These are calculated values, not measured ones: surface energy and mean nearest-neighbour distance for 11 films with (11-20) faces that contain silicon, computed with PET-OMAD-S using UPET.

```
crystal	crystal structure	film	surface energy (J/m²)	mean nearest-neighbour distance (Å)
BaSi2(11-20)	CdI2 type	8.2 Å	0.54	2.7340
CaAl2SiPb(11-20)	P3m1	6.5 Å	0.68	2.6564
CaSi2(11-20)	CdI2 type	15.5 Å	0.75	2.5866
SiGe2Pb(11-20)	P3m1	4.2 Å	0.70	2.4488
Si7Pb(11-20)	R3m	9.9 Å	1.09	2.3796
SiGe6C(11-20)	P3m1	9.5 Å	0.79	2.2429
CuSiAsS(11-20)	R3m	5.6 Å	0.62	2.2191
Si3Ge4C(11-20)	P3m1	7.6 Å	0.91	2.2102
ZrSiC2(11-20)	P6_3mc	5.0 Å	1.59	1.9152
HfSiC2(11-20)	P3m1	8.4 Å	1.43	1.9147
SiC(11-20)	R-3m	6.1 Å	2.53	1.6615
```

The mean nearest-neighbour distance and the surface energy tend to move in opposite directions in this table. CaSi2(11-20) and CuSiAsS(11-20) go against this: the mean nearest-neighbour distance of CaSi2(11-20) is larger (2.5866 Å against 2.2191 Å), yet its surface energy is higher (0.75 J/m² against 0.62 J/m²).

The surface energy ranges from 0.54 J/m² for BaSi2(11-20) up to 2.53 J/m² for SiC(11-20). The mean surface energy is 1.45 J/m² among the 5 crystals that contain carbon and 0.73 J/m² among the others.